Table of density and mean nearest-neighbour distance for crystals of space group P6/mmm

This table covers 21 crystals of space group P6/mmm. Its columns give the density and mean nearest-neighbour distance. The numbers come from PET-OMAD-S calculations run in UPET. The mean atomic mass was not computed by the program. It is simply worked out from the formula.

<table>
<tr><th>crystal</th><th>density (g/cm³)</th><th>mean atomic mass (u)</th><th>mean nearest-neighbour distance (Å)</th></tr>
<tr><td>LaPt5</td><td>16.7</td><td>185.7</td><td>2.761</td></tr>
<tr><td>NbB2</td><td>7.0</td><td>38.2</td><td>2.002</td></tr>
<tr><td>InBi2</td><td>9.9</td><td>177.6</td><td>3.256</td></tr>
<tr><td>KYCu10</td><td>7.2</td><td>63.6</td><td>2.534</td></tr>
<tr><td>YCr6Ge6</td><td>7.7</td><td>64.4</td><td>2.544</td></tr>
<tr><td>NaHg2</td><td>10.1</td><td>141.4</td><td>2.997</td></tr>
<tr><td>LaRe3Si2</td><td>12.3</td><td>125.6</td><td>2.639</td></tr>
<tr><td>SrLaGe4</td><td>5.9</td><td>86.2</td><td>2.801</td></tr>
<tr><td>InAg</td><td>8.4</td><td>111.3</td><td>2.858</td></tr>
<tr><td>LaTiAl4</td><td>4.1</td><td>49.1</td><td>2.733</td></tr>
<tr><td>KAu5</td><td>13.7</td><td>170.7</td><td>2.853</td></tr>
<tr><td>NaAlPt3</td><td>12.6</td><td>127.0</td><td>2.600</td></tr>
<tr><td>InAu</td><td>11.6</td><td>155.9</td><td>2.860</td></tr>
<tr><td>Li5Y</td><td>1.6</td><td>20.6</td><td>2.900</td></tr>
<tr><td>Hf3AlB8</td><td>9.5</td><td>54.1</td><td>2.008</td></tr>
<tr><td>WMoO6</td><td>5.2</td><td>47.0</td><td>1.900</td></tr>
<tr><td>CuC6</td><td>3.8</td><td>19.4</td><td>1.554</td></tr>
<tr><td>Hf3TaB8</td><td>11.7</td><td>66.9</td><td>2.017</td></tr>
<tr><td>AgC6</td><td>3.3</td><td>25.7</td><td>1.674</td></tr>
<tr><td>BaPt5</td><td>16.3</td><td>185.5</td><td>2.761</td></tr>
<tr><td>LaRu3Si2</td><td>8.4</td><td>83.0</td><td>2.560</td></tr>
</table>

There is a tendency in the table. Crystals with a higher mean atomic mass generally show a larger mean nearest-neighbour distance. It holds for most crystals, but not necessarily for all. Be careful with this trend. For NaAlPt3, the mean atomic mass is 127.0 u and the mean nearest-neighbour distance is 2.600 Å. For Li5Y, the mean atomic mass is 20.6 u and the mean nearest-neighbour distance is 2.900 Å. Here the higher mean atomic mass comes with a mean nearest-neighbour distance that is smaller.